### Results for crystals that contain sulfur: densities

The densities of 17 crystals that contain sulfur were obtained from r2SCAN+rVV10 calculations performed with the unnamed plane-wave code and are collected in the table. Unlike the other quantities, the mean atomic mass follows from the composition alone and was not obtained from the calculations.

```
crystal	structure	density (g/cm³)	mean atomic mass (u)
H8C16S3	P2_12_12_1	1.7	10.98
BeSO4	F-43m	2.0	17.51
CS2	rutile	1.6	25.38
H2SeC6S2I2	P-1	3.4	36.23
ZrTiS4	P4/nbm	3.8	44.56
ReMo3S8	Pmm2	5.6	60.88
SnS2	R-3m	3.9	60.94
HfSn3S8	P-3m1	4.8	65.92
PtMoS4	C2/m	6.2	69.88
Sn4Se3S5	Cm	5.0	72.67
Hf3MoS8	P-3m1	5.8	73.99
Mg2Cd4Se5S	P3m1	4.7	77.10
Cd2Sn2PbS5	I4/mmm	6.0	82.97
Sn5PbSe2S4	Amm2	5.9	90.58
In4Se3S	R3m	5.3	91.03
Bi2SO2	Pnnm	9.1	96.40
Pb6Te3SeS2	Pmmm	8.0	147.42
```

A tendency is observed for the mean atomic mass to be higher where the density is higher. A departure from this tendency is seen for PtMoS4 and In4Se3S. Although the density of PtMoS4 (6.2 g/cm³) is higher than that of In4Se3S (5.3 g/cm³), its mean atomic mass is lower, at 69.88 u against 91.03 u. For In4Se3S, the mean atomic mass is higher than for PtMoS4, yet the density is lower. This follows from the larger volume per atom of In4Se3S, with 28.7 Å³ against 18.8 Å³. Since density equals mean atomic mass divided by volume per atom, the heavier mass is more than compensated. Of all entries, Bi2SO2 has the highest density and CS2 the lowest, with 9.1 g/cm³ and 1.6 g/cm³ respectively. Averaged over the 3 crystals that contain carbon, the density is 2.2 g/cm³. For the remaining crystals, the average is 5.4 g/cm³.

No conclusion on whether each of these crystals can be made is drawn from calculations of this kind. Some exist only on paper.